# Calculated formation energy and shear modulus for crystals that contain tantalum

The following table contains calculated values: the formation energy and shear modulus of 9 crystals that contain tantalum, obtained with MACE-MPA-0 in MACE.

```
crystal,formation energy (eV/atom),shear modulus (GPa)
TaAgRu2 (Heusler),0.117,64.2
Ta3Cu4 (I4/mmm),0.060,47.1
TaC (zinc blende),-0.091,35.2
Ta2Co3NiRu2 (C2/m),-0.212,107.3
TaW2MoSi6Ge2 (I4mm),-0.303,163.0
Ta3Pt5W2 (P4/mmm),-0.467,127.8
Zr2TiTaSi8 (Cm),-0.549,102.5
Ta5WN6 (C2/m),-0.870,158.0
HfTa2NbN4 (P-6m2),-1.272,167.6
```

HfTa2NbN4 shows the highest shear modulus in the table (167.6 GPa), while the lowest belongs to TaC (35.2 GPa). On the whole, the crystals with the higher formation energy are those with the lower shear modulus. Not every pair follows this pattern. For TaAgRu2 the formation energy is 0.117 eV/atom and for TaC it is -0.091 eV/atom, so TaAgRu2 has the higher formation energy, yet the shear modulus of TaAgRu2, 64.2 GPa, is higher than the 35.2 GPa of TaC. A mean shear modulus of 149.6 GPa is found for the 3 crystals that contain tungsten, compared with 87.3 GPa for the rest.